Here we look at 10 single layers that contain sulfur. For each one, r2SCAN calculations in VASP 6.6.1 gave the electron affinity and ionisation energy shown in the table. The crystal structures were relaxed beforehand with another method, PBE.

```
crystal,electron affinity (eV),ionisation energy (eV)
TiSnS4,6.4,6.744
HfSnS4,6.3,6.943
ZrSn3S8,5.9,6.965
GaS,3.7,6.526
As2SeS2,3.7,5.959
Pt3Se4S2,4.5,6.183
VSeS,5.4,6.072
ZrSnS4,6.3,6.928
WMoTe2S2,3.7,5.144
PtS2,4.7,6.641
```

Crystals with a higher ionisation energy mostly have a larger electron affinity as well. TiSnS4 and ZrSn3S8 break the rule: ZrSn3S8 has a higher ionisation energy (6.965 eV against 6.744 eV) and still a smaller electron affinity (5.9 eV against 6.4 eV).